We calculated the minimum direct gap, ionisation energy and electron affinity of 8 films with (110) faces that contain selenium with LDA. The calculations used GPAW. The table gives the results. The structures come from an earlier relaxation with PBE.

```
crystal        crystal structure                    film  minimum direct gap (eV)  ionisation energy (eV)  electron affinity (eV)
Pb5Se3S2(110)               C2/m                   4.1 Å                    0.625                    4.63                   4.005
Pb2SeS(110)                 P4mm                  18.4 Å                    0.876                    4.82                   3.955
InCuSe2(110)               I-42d                   4.2 Å                    1.183                    5.34                   4.158
Hg3TeSe2(110)                  –  7 Å, Se at the surface                    0.480                    5.59                   5.107
AlCuSe2(110)               I-42d                  10.0 Å                    1.386                    5.61                   4.390
GaCuSe2(110)               I-42d                   4.0 Å                    1.759                    5.84                   4.102
ZnSe(110)            zinc blende                  18.3 Å                    1.283                    5.89                   4.610
SiSe2(110)                 I-42d                   8.5 Å                    1.822                    6.35                   4.548
```

The highest ionisation energy in the table belongs to SiSe2(110) (6.35 eV). The lowest ionisation energy belongs to Pb5Se3S2(110) (4.63 eV). Ionisation energy and minimum direct gap mostly rise together. A higher ionisation energy usually comes with a larger minimum direct gap. Compare Hg3TeSe2(110) with Pb2SeS(110). The ionisation energy of Hg3TeSe2(110) is higher, at 5.59 eV against 4.82 eV. But its minimum direct gap is smaller, at 0.480 eV against 0.876 eV. Hg3TeSe2(110) and AlCuSe2(110) have nearly the same ionisation energy, 5.59 eV and 5.61 eV. Their minimum direct gaps differ clearly: 0.480 eV and 1.386 eV.